Below are 20 point defects in crystals that contain aluminium with their distance to the site's neighbours and change in volume per atom. Each value was computed in MACE at the MACE-MPA-0 level.

| crystal | crystal structure | defect | mean distance to neighbours (Å) | change in volume (%) |
|---|---|---|---|---|
| AlGaCu2O4 | P-3m1 | Zn-doped, −3% biaxial strain in the (0001) plane, cell of 32 atoms | 1.8850 | 0.3 |
| AlGa7N8 | P3m1 | 4.17% C | 1.9585 | 0.4 |
| Al3P2N | P3m1 | C-doped, cell of 24 atoms | 1.9659 | 0.2 |
| Al4C3 | R-3m | B-doped, −1.5% biaxial strain in the (0001) plane, cell of 28 atoms | 2.0155 | 1.0 |
| Al8As5P3 | Cm | C-doped, cell of 32 atoms | 2.0199 | −3.3 |
| Al3Ga5N8 | P3m1 | 11.1% Mn | 2.0328 | 0.9 |
| AlN | zinc blende | Mg-doped, cell of 32 atoms | 2.0440 | 0.2 |
| YAlN2 | P3m1 | 16.7% C | 2.1756 | 3.6 |
| Ti4AlN3 | P6_3/mmc | 5.56% Cl | 2.3711 | 1.9 |
| Sc4AlInN6 | Cm | 25% Cd | 2.3861 | 4.3 |
| YAlO3 | R32 | Ca-doped, cell of 40 atoms | 2.3987 | 0.3 |
| Al2GaInSe6 | Cm | 16.7% Ge | 2.4620 | 0.4 |
| AlInAsP | Pmm2 | 25% S, −1.5% biaxial strain in the (001) plane | 2.5725 | 0.0 |
| Al3Ga3SbAs5 | P3m1 | 11.1% Ge | 2.5797 | 0.3 |
| Zn3Al2Se6 | R3 | 8.33% In | 2.6264 | 0.5 |
| Al | I4/mmm | 1.56% Ru | 2.7853 | −1.0 |
| HfAl3 | I4/mmm | Mo-doped, cell of 40 atoms | 2.8310 | −1.1 |
| TiAl | P4/mmm | 25% Zr | 2.8847 | 5.1 |
| TaNbAl10 | P312 | 2.5% Sn | 2.8916 | 1.3 |
| Al3In | I4/mmm | Ge-doped, cell of 36 atoms | 2.9028 | −1.3 |

In this set, the change in volume per atom does not follow the distance to the site's neighbours. Group 1: the 3 crystals that contain phosphorus, mean change in volume per atom −1.0 %. Group 2: all others, mean change in volume per atom 1.0 %. Top of the range in change in volume per atom: TiAl with 25% Zr, 5.1 %. Bottom: C-doped Al8As5P3, −3.3 %. Distance to the site's neighbours: 2.0199 Å for C-doped Al8As5P3, 2.0440 Å for Mg-doped AlN. Change in volume per atom: −3.3 % and 0.2 %. Close in the first, clearly apart in the second.